### Table of maximum zone-centre phonon frequency without LO shift, minimum direct gap and mean nearest-neighbour distance for crystals of space group Cmc2_1

Below are 18 crystals of space group Cmc2_1 with their maximum zone-centre phonon frequency without LO shift, minimum direct gap and mean nearest-neighbour distance, each calculated with PBEsol using the unnamed code.

| crystal | max. phonon at Γ, no LO shift (cm⁻¹) | minimum direct gap (eV) | mean nearest-neighbour distance (Å) |
|---|---|---|---|
| Li2PNO2 | 1082.69 | 5.8 | 1.7015 |
| Si2N2O | 1052.91 | 4.9 | 1.6693 |
| BaZnF4 | 465.85 | 4.7 | 2.1057 |
| YTaO4 | 883.81 | 3.9 | 1.9938 |
| Zn2PN3 | 971.99 | 3.3 | 1.7571 |
| La2Ti2O7 | 799.28 | 2.9 | 1.9703 |
| TaZn2N3 | 829.00 | 2.3 | 1.9546 |
| Al3P2N | 627.84 | 2.0 | 2.0665 |
| MgCd2S3 | 356.24 | 1.7 | 2.4710 |
| Cu2SiS3 | 542.30 | 1.5 | 2.1686 |
| Mg2SbN3 | 723.30 | 1.4 | 2.0097 |
| K2S3 | 448.33 | 1.3 | 2.5068 |
| Ga3AsN2 | 597.48 | 1.3 | 2.0478 |
| MgCd2Te3 | 255.29 | 1.2 | 2.7949 |
| Ga3SbN2 | 577.96 | 1.1 | 2.0933 |
| Ge2As2O | 626.81 | 0.8 | 2.0714 |
| Cd3TeSe2 | 186.86 | 0.6 | 2.6648 |
| Ag2SiTe3 | 359.69 | 0.5 | 2.5823 |

The table places Li2PNO2 at the top in maximum zone-centre phonon frequency without LO shift with 1082.69 cm⁻¹ and Cd3TeSe2 at the bottom with 186.86 cm⁻¹. The table shows a tendency for the maximum zone-centre phonon frequency without LO shift to be lower when the mean nearest-neighbour distance is larger.

Against the trend, the maximum zone-centre phonon frequency without LO shift of Li2PNO2 is higher than that of Si2N2O, 1082.69 cm⁻¹ against 1052.91 cm⁻¹, although its mean nearest-neighbour distance is larger, 1.7015 Å against 1.6693 Å. The 3 crystals that contain cadmium have a mean maximum zone-centre phonon frequency without LO shift of 266.13 cm⁻¹, the others a mean of 705.95 cm⁻¹.